### Calculated surface energy, mean nearest-neighbour distance, ionisation energy and minimum direct gap of films with (001) faces

This table collects the surface energy, mean nearest-neighbour distance, ionisation energy and minimum direct gap of 13 films with (001) faces. The values come from PBEsol calculations carried out in GPAW.

```json
[
  {"crystal": "TaCuS3(001)", "crystal structure": "Pnma", "film": "17.5 Å", "surface energy (J/m²)": 0.2, "mean nearest-neighbour distance (Å)": 2.2666, "ionisation energy (eV)": 5.54, "minimum direct gap (eV)": 0.318},
  {"crystal": "BaMoS4(001)", "crystal structure": "I4_1/a", "film": "8.1 Å", "surface energy (J/m²)": 0.2, "mean nearest-neighbour distance (Å)": 2.3386, "ionisation energy (eV)": 5.71, "minimum direct gap (eV)": 1.256},
  {"crystal": "BiVO4(001)", "crystal structure": "I4_1/a", "film": "8.7 Å", "surface energy (J/m²)": 0.5, "mean nearest-neighbour distance (Å)": 1.8253, "ionisation energy (eV)": 7.15, "minimum direct gap (eV)": 1.932},
  {"crystal": "BaO2(001)", "crystal structure": "I4/mmm", "film": "10.1 Å", "surface energy (J/m²)": 0.3, "mean nearest-neighbour distance (Å)": 1.8658, "ionisation energy (eV)": 4.40, "minimum direct gap (eV)": 2.156},
  {"crystal": "CsAgCl2(001)", "crystal structure": "Cmcm", "film": "11.1 Å", "surface energy (J/m²)": 0.1, "mean nearest-neighbour distance (Å)": 2.7422, "ionisation energy (eV)": 5.45, "minimum direct gap (eV)": 2.692},
  {"crystal": "ZrTiO4(001)", "crystal structure": "C2/m", "film": "14.4 Å", "surface energy (J/m²)": 1.3, "mean nearest-neighbour distance (Å)": 1.9247, "ionisation energy (eV)": 6.30, "minimum direct gap (eV)": 2.825},
  {"crystal": "SiGeO4(001)", "crystal structure": "C2", "film": "6.3 Å", "surface energy (J/m²)": 1.3, "mean nearest-neighbour distance (Å)": 1.6412, "ionisation energy (eV)": 8.10, "minimum direct gap (eV)": 2.890},
  {"crystal": "KBrO4(001)", "crystal structure": "I4_1/a", "film": "9.8 Å", "surface energy (J/m²)": 0.1, "mean nearest-neighbour distance (Å)": 1.8462, "ionisation energy (eV)": 7.61, "minimum direct gap (eV)": 3.184},
  {"crystal": "CsI(001)", "crystal structure": "rock salt", "film": "11.4 Å", "surface energy (J/m²)": 0.1, "mean nearest-neighbour distance (Å)": 3.7950, "ionisation energy (eV)": 5.47, "minimum direct gap (eV)": 3.946},
  {"crystal": "RbBr(001)", "crystal structure": "rock salt", "film": "17.0 Å", "surface energy (J/m²)": 0.1, "mean nearest-neighbour distance (Å)": 3.4046, "ionisation energy (eV)": 5.87, "minimum direct gap (eV)": 4.241},
  {"crystal": "ZrSiO4(001)", "crystal structure": "I4_1/a", "film": "7.8 Å", "surface energy (J/m²)": 1.1, "mean nearest-neighbour distance (Å)": 1.7415, "ionisation energy (eV)": 7.45, "minimum direct gap (eV)": 4.244},
  {"crystal": "Al2SiO5(001)", "crystal structure": "Cmcm", "film": "9.1 Å", "surface energy (J/m²)": 1.3, "mean nearest-neighbour distance (Å)": 1.7351, "ionisation energy (eV)": 7.98, "minimum direct gap (eV)": 5.200},
  {"crystal": "NaAsF6(001)", "crystal structure": "Fm-3m", "film": "4.0 Å", "surface energy (J/m²)": 0.1, "mean nearest-neighbour distance (Å)": 1.8256, "ionisation energy (eV)": 9.43, "minimum direct gap (eV)": 5.438}
]
```

The mean nearest-neighbour distance ranges from 1.6412 Å for SiGeO4(001) to 3.7950 Å for CsI(001). Crystals with a higher ionisation energy tend to have a smaller mean nearest-neighbour distance. RbBr(001) and BaO2(001) depart from this. RbBr(001) has the higher ionisation energy (5.87 eV against 4.40 eV), yet its mean nearest-neighbour distance is larger (3.4046 Å against 1.8658 Å). The ionisation energy hardly separates TaCuS3(001) (5.54 eV) from CsI(001) (5.47 eV). Their mean nearest-neighbour distances, 2.2666 Å and 3.7950 Å, differ distinctly.